## Results for crystals of space group Fmm2: density, mean nearest-neighbour distance and formation energy

Listed below are the density, mean nearest-neighbour distance and formation energy of 8 crystals of space group Fmm2. The numbers come from calculations with PBE as the method and the unnamed code as the code. The column of mean atomic mass comes from the formula, not from the calculations.

```
crystal      mean atomic mass (u)  density (g/cm³)  mean nearest-neighbour distance (Å)  formation energy (eV/atom)
MgZnCd4PdPt                105.10            9.512                               2.8350                     −0.2317
Fe3CoB2                     41.35            7.727                               2.1356                     −0.3037
Co2Ni2Si7Ge                 42.04            5.234                               2.3240                     −0.3950
Cs2HgPdI5Cl                124.28            4.807                               2.8996                     −0.9660
Rb2HfI3Cl3                  92.94            3.857                               2.9219                     −1.6802
Na3PSe2S2                   40.25            2.814                               2.4114                     −0.8288
Li3PSe2S2                   34.23            2.605                               2.2700                     −0.8338
K3PSe2S2                    46.29            2.504                               2.5250                     −0.9342
```

In the mean nearest-neighbour distance column, the top value is found for Rb2HfI3Cl3 and the bottom value for Fe3CoB2, 2.9219 Å and 2.1356 Å respectively. In most pairs of crystals, the one with the larger mean nearest-neighbour distance also has the higher mean atomic mass. The mean nearest-neighbour distance of Rb2HfI3Cl3 is larger than that of MgZnCd4PdPt, 2.9219 Å compared with 2.8350 Å, and still its mean atomic mass is lower: 92.94 u for Rb2HfI3Cl3, 105.10 u for MgZnCd4PdPt. Moving one element down its group gives the series Li3PSe2S2 2.2700 Å, Na3PSe2S2 2.4114 Å, K3PSe2S2 2.5250 Å, and the mean nearest-neighbour distance rises throughout.